### The Grüneisen parameter and density of crystals of space group Cm

This table collects 16 crystals of space group Cm together with their Grüneisen parameter and density. The values come from calculations with PET-OMAD-S, run in UPET 0.3.1. Unlike the other columns, the mean atomic mass is not calculated from the crystal structure but from the formula alone. These results don't tell us which crystals can be made in practice. Some of the crystals here exist only on paper.

| crystal | Grüneisen parameter at 300 K | mean atomic mass (u) | density (g/cm³) |
|---|---|---|---|
| ScAl3N4 | 0.72 | 23 | 3.33 |
| MgZnO2 | 0.48 | 30 | 4.26 |
| Zn3CdO4 | 0.40 | 47 | 6.04 |
| GaInN2 | 0.73 | 53 | 6.61 |
| Zn3CdS4 | 0.68 | 55 | 4.41 |
| Mg3ZnSe4 | 0.50 | 57 | 3.74 |
| NbAsP | 1.18 | 66 | 6.58 |
| Na2In2Se3S | 1.60 | 68 | 4.91 |
| Cs3RbPd2C4 | 1.02 | 75 | 4.48 |
| Zn3CdSe4 | 0.71 | 78 | 5.45 |
| Mg3CdTe4 | 0.29 | 87 | 4.30 |
| Cd4Se3S | 0.35 | 90 | 5.47 |
| Cd2TeS | 0.49 | 96 | 5.47 |
| MgCdTe2 | 0.43 | 98 | 4.81 |
| Ba2Mg4Bi3As | 1.32 | 107 | 5.64 |
| MgCd3Te4 | 0.41 | 109 | 5.32 |

The largest Grüneisen parameter belongs to Na2In2Se3S (1.60), and the smallest to Mg3CdTe4 (0.29). If you compare the Grüneisen parameter with the density, no clear pattern shows up in this table.